# Change in volume per atom, distance to the site's neighbours and density of states near the Fermi level in a set of cerium-doped crystals

Below are change in volume per atom, distance to the site's neighbours and density of states near the Fermi level for 6 cerium-doped crystals. They come from calculations with r2SCAN, carried out in the unnamed code.

```
crystal  crystal structure                      defect  change in volume (%)  mean distance to neighbours (Å)  DOS within 0.4 eV of the Fermi level (states/eV per atom)
WSi2                I4/mmm  Ce-doped, cell of 27 atoms                  5.17                            2.758                                                        0.3
Nb                     bcc  Ce-doped, cell of 32 atoms                  0.74                            2.901                                                        1.3
TiN              rock salt  Ce-doped, cell of 32 atoms                  4.58                            2.272                                                        0.4
MoN               P6_3/mmc  Ce-doped, cell of 32 atoms                  3.08                            2.364                                                        0.4
HfN              rock salt  Ce-doped, cell of 32 atoms                  2.17                            2.390                                                        0.3
W                      bcc  Ce-doped, cell of 32 atoms                  1.20                            2.777                                                        0.5
```

In most pairs of crystals, the one with the larger change in volume per atom has the smaller distance to the site's neighbours. For Ce-doped WSi2 and Ce-doped MoN the order is different: Ce-doped WSi2 has the larger change in volume per atom (5.17 % versus 3.08 %), while its distance to the site's neighbours (2.758 Å) is larger than that of Ce-doped MoN (2.364 Å). The largest distance to the site's neighbours in the table belongs to Ce-doped Nb (2.901 Å), the smallest to Ce-doped TiN (2.272 Å).